### Computed band gaps across crystals that contain arsenic

The table below lists the band gaps of 14 crystals that contain arsenic, calculated with AM05 in Quantum ESPRESSO. Structures used here had been relaxed beforehand with PBEsol. Unlike the other columns, the mean atomic mass is taken from the formula rather than calculated.

```
crystal,band gap (eV),mean atomic mass (u)
In2SbAs (R3m),0.000,107
Al5Sb2As2P (Cm),0.823,56
Cu3As (P6_3/mmc),0.000,66
In2SbAs (P-4m2),0.000,107
AlGa3As2P2 (Pm),1.183,56
Al4AsP3 (P-4m2),1.294,34
Al4Sb3As (P-4m2),0.883,69
Ag3As (P6_3/mmc),0.000,100
In3As2P (Imm2),0.000,88
TiWAs2 (Imm2),0.000,95
LiInAsCl (R3m),0.937,58
MgSiAs2 (I-42d),1.152,51
Ga2AsP (Pmn2_1),1.043,61
NaAsTeSe (P3m1),0.593,76
```

Splitting the table, the 4 crystals that contain aluminium average 1.046 eV in band gap, while the remaining ones average 0.372 eV. As a general tendency, a higher mean atomic mass goes with a smaller band gap in this table.

Compare Ga2AsP with Al5Sb2As2P. The mean atomic mass of Ga2AsP is higher (61 u against 56 u), yet its band gap (1.043 eV) is larger than that of Al5Sb2As2P (0.823 eV). Likewise, NaAsTeSe shows a higher mean atomic mass than Cu3As (76 u vs. 66 u), while its band gap is larger (0.593 eV vs. 0.000 eV).